**Ionisation energy, band gap, electron affinity and surface energy relative to the bulk and H2 of films with (110) faces, calculated values**

For 10 films with (110) faces, the ionisation energy, band gap, electron affinity and surface energy relative to the bulk and H2 listed here were obtained from calculations with PBEsol, carried out in Quantum ESPRESSO.

```
crystal,crystal structure,film,ionisation energy (eV),band gap (eV),electron affinity (eV),surface energy against bulk and H2 (J/m²)
Si3Sn(110),C2/m,"3.9 Å, H-capped",5.8,2.918,2.835,0.3
SiC(110),zinc blende,"9.2 Å, H-capped",5.1,1.909,3.191,-0.1
Si(110),diamond,"7.7 Å, H-capped",4.7,1.107,3.630,0.2
SnC(110),zinc blende,"5.3 Å, H-capped",4.7,2.244,2.446,-0.2
Sn(110),diamond,"6.9 Å, H-capped",4.6,0.784,3.848,0.5
SiGe(110),zinc blende,"7.8 Å, H-capped",4.5,1.143,3.400,0.3
SiSn(110),zinc blende,"10.6 Å, H-capped",4.5,0.983,3.510,0.3
SiGe7(110),C2/m,"13.0 Å, H-capped",4.4,0.489,3.915,0.3
Ge(110),diamond,"10.1 Å, H-capped",4.3,0.640,3.702,0.3
C(110),diamond,"5.0 Å, H-capped",3.5,2.345,1.155,-0.8
```

The highest surface energy relative to the bulk and H2 in the table belongs to Sn(110) (0.5 J/m²). The lowest is that of C(110) (-0.8 J/m²). Crystals with a higher surface energy relative to the bulk and H2 tend, on the whole, to have a larger electron affinity as well. Compare Si3Sn(110) and Si(110): the surface energy relative to the bulk and H2 is higher for Si3Sn(110) (0.3 J/m² against 0.2 J/m²), whereas the electron affinity of Si3Sn(110) is smaller (2.835 eV against 3.630 eV). This does not follow the tendency. Of the crystals listed, 3 contain carbon. Their mean surface energy relative to the bulk and H2 is -0.4 J/m², compared with 0.3 J/m² for the others.